# Table of band gap, volume per atom and density for crystals that contain tin

For 7 crystals that contain tin, the band gap, volume per atom and density were calculated with r2SCAN using GPAW 26.7.0. The values are given below.

| crystal | structure | band gap (eV) | volume per atom (Å³) | density (g/cm³) |
|---|---|---|---|---|
| GeSnTe2 | P4/mmm | 0.0 | 29.389 | 6.3 |
| SiSn | P-6m2 | 0.4 | 27.085 | 4.5 |
| Si5Ge5Sn2 | Cm | 0.3 | 23.463 | 4.4 |
| SrGaSnH | P3m1 | 0.8 | 22.115 | 5.2 |
| MnPtSn | P4_2/mmc | 0.0 | 20.338 | 10.0 |
| Si2Ge2SnC | Imm2 | 0.2 | 19.134 | 4.8 |
| LiMgPtSn | F-43m | 0.0 | 16.779 | 8.5 |

Density and band gap run roughly against each other: the crystals with a higher density mostly have a smaller band gap. An exception is found for SrGaSnH and Si5Ge5Sn2: SrGaSnH has the higher density of the two (5.2 g/cm³ against 4.4 g/cm³), yet its band gap is larger (0.8 eV against 0.3 eV).